The table lists 8 films with (11-20) faces that contain aluminium with their surface energy and mean nearest-neighbour distance, calculated with MEAM in LAMMPS 22 Jul 2025.

| crystal | crystal structure | film | surface energy (J/m²) | mean nearest-neighbour distance (Å) |
|---|---|---|---|---|
| AlN(11-20) | wurtzite | 4.7 Å | 1.80 | 1.8738 |
| TiAlN2(11-20) | R-3m | 4.3 Å | 2.68 | 2.0397 |
| Al2Co(11-20) | P-3m1 | 4.1 Å | 1.47 | 2.4081 |
| TiAl2Ni3(11-20) | P-3m1 | 8.2 Å | 1.90 | 2.4603 |
| Al2Ni(11-20) | CdI2 type | 7.0 Å | 1.24 | 2.4691 |
| Al3Ni(11-20) | R-3m | 5.7 Å | 1.15 | 2.5353 |
| TiAl(11-20) | WC type | 7.1 Å | 1.77 | 2.7444 |
| MgAl7(11-20) | R-3m | 5.8 Å | 0.85 | 2.8231 |

The surface energy of TiAlN2(11-20), 2.68 J/m², is the highest surface energy in the table. At the other end stands MgAl7(11-20) with 0.85 J/m². A tendency is seen for the surface energy to be lower in crystals whose mean nearest-neighbour distance is larger. Against the tendency, the surface energy of TiAl(11-20) is higher than that of Al2Ni(11-20) (1.77 J/m² against 1.24 J/m²), although TiAl(11-20) has the larger mean nearest-neighbour distance (2.7444 Å against 2.4691 Å). Mean surface energy: 2.12 J/m² for the 3 crystals that contain titanium, 1.30 J/m² for all others.